For each of 13 crystals that contain silicon, the table gives the mean nearest-neighbour distance, formation energy and density as calculated with PET-OMAD-S in UPET 0.3.1.

| crystal | structure | mean nearest-neighbour distance (Å) | formation energy (eV/atom) | density (g/cm³) |
|---|---|---|---|---|
| Hf4Ta5MoSi6 | P3 | 2.621 | -0.67 | 11.90 |
| PdSi | I4/mcm | 2.413 | -0.42 | 5.81 |
| ZrCuSi2 | P4/nmm | 2.526 | -0.62 | 5.80 |
| MoSiC2 | P6_3mc | 1.920 | 0.27 | 5.37 |
| La2Sc2SiGe | I4mm | 2.961 | -0.66 | 5.28 |
| Si2GeSn | Pm | 2.430 | 0.08 | 4.29 |
| Si3GeC2 | I-4m2 | 1.993 | 0.11 | 3.79 |
| Zn4Si3SnP8 | C2 | 2.291 | -0.27 | 3.78 |
| SiC | I-4m2 | 1.822 | 0.38 | 3.12 |
| K4Na4Si3GeAs8 | C2 | 2.716 | -0.36 | 3.09 |
| Si12SnC3 | I-4m2 | 2.086 | 0.29 | 3.07 |
| Si5C3 | R3m | 1.922 | 0.13 | 2.98 |
| AlSi | Cmmm | 2.650 | 0.19 | 2.98 |

Where the mean nearest-neighbour distance is larger, the formation energy is generally lower. Compare AlSi with PdSi: the mean nearest-neighbour distance is 2.650 Å for AlSi and 2.413 Å for PdSi, so larger for AlSi, whereas the formation energy of AlSi, 0.19 eV/atom, is higher than that of PdSi, -0.42 eV/atom. At 2.961 Å, the mean nearest-neighbour distance of La2Sc2SiGe is the largest in the table. The mean nearest-neighbour distance of SiC, at 1.822 Å, is the smallest. A nearly identical mean nearest-neighbour distance need not mean a similar formation energy, as PdSi (2.413 Å, -0.42 eV/atom) and Si2GeSn (2.430 Å, 0.08 eV/atom) show.